Set out below are the transverse speed of sound, Young's modulus and maximum zone-centre phonon frequency without LO shift of 8 crystals of two elements. Every value was calculated with Quantum ESPRESSO 7.5, using PBE+D3(BJ).

```
crystal,transverse speed of sound (km/s),Young's modulus (GPa),"max. phonon at Γ, no LO shift (cm⁻¹)"
InN (zinc blende),2.7,135.8,450
LaS (rock salt),2.7,110.5,268
P2Se3 (R-3m),2.6,81.3,364
ZnO (zinc blende),2.6,103.5,375
InP (zinc blende),2.6,81.0,297
BaCl2 (P-62m),2.0,40.1,219
BaCl2 (fluorite),1.9,32.8,164
BaCl2 (Pnma),1.8,33.2,202
```

Averaged over the 3 crystals that contain chlorine, the transverse speed of sound is 1.9 km/s, compared with 2.6 km/s for the others. A higher transverse speed of sound tends to accompany a higher Young's modulus in this table. Compare BaCl2 (fluorite) with BaCl2 (Pnma). With 1.9 km/s against 1.8 km/s, BaCl2 (fluorite) has a higher transverse speed of sound, yet its Young's modulus of 32.8 GPa is lower than the 33.2 GPa of BaCl2 (Pnma).